Distance to the site's neighbours, gap between filled and empty levels and change in volume per atom of point defects in crystals that contain germanium

For 13 point defects in crystals that contain germanium I ran HISS calculations in the unnamed plane-wave code to get the distance to the site's neighbours, gap between filled and empty levels and change in volume per atom. The values are in the table.

```
crystal      crystal structure                      defect  mean distance to neighbours (Å)  gap between filled and empty levels (eV)  change in volume (%)
ZnGeAs2                  I-42d  Si-doped, cell of 40 atoms                             2.36                                       1.6                 -0.46
Cu2HgGeS4               Pmn2_1  Cd-doped, cell of 32 atoms                             2.54                                       1.9                 -0.04
Ag2HgGeTe3S                 Cm  Se-doped, cell of 32 atoms                             2.54                                       0.8                  0.81
ZnGeSb2                  I-42d  Cd-doped, cell of 32 atoms                             2.75                                       0.8                  1.25
CdAg2GeTe4               I-42m  Sn-doped, cell of 32 atoms                             2.75                                       0.9                  1.30
SiGe9                      I-4  Sn-doped, cell of 40 atoms                             2.57                                       1.1                  1.51
Mg2GeO4                 spinel  Cd-doped, cell of 56 atoms                             2.21                                       6.0                  1.59
La2MgGeO6                  R-3  Bi-doped, cell of 70 atoms                             2.12                                       1.8                  2.98
CaTiGeO5                  C2/c   P-doped, cell of 32 atoms                             2.15                                       2.5                  4.35
ZnGeO3                    Pnma   P-doped, cell of 40 atoms                             2.27                                       2.5                  4.58
CaGe2O5                    P-1                       5% Se                             2.34                                       4.7                  4.89
GeO2                    P3_121                    16.7% Se                             2.29                                       4.1                 20.28
MgGeO3                     R-3                     16.7% S                             2.50                                       5.6                 21.26
```

- MgGeO3 with 16.7% S has the largest change in volume per atom in the table (21.26 %), and Si-doped ZnGeAs2 has the smallest change in volume per atom (-0.46 %).
- The change in volume per atom and the gap between filled and empty levels tend to rise together in this table, although a few rows break the pattern.
- Cd-doped ZnGeSb2 and Si-doped ZnGeAs2 do not fit the trend: change in volume per atom 1.25 % against -0.46 %, yet gap between filled and empty levels 0.8 eV against 1.6 eV, so the gap between filled and empty levels of Cd-doped ZnGeSb2 is smaller.
- The 7 crystals that contain oxygen have a mean change in volume per atom of 8.56 %, the others one of 0.73 %.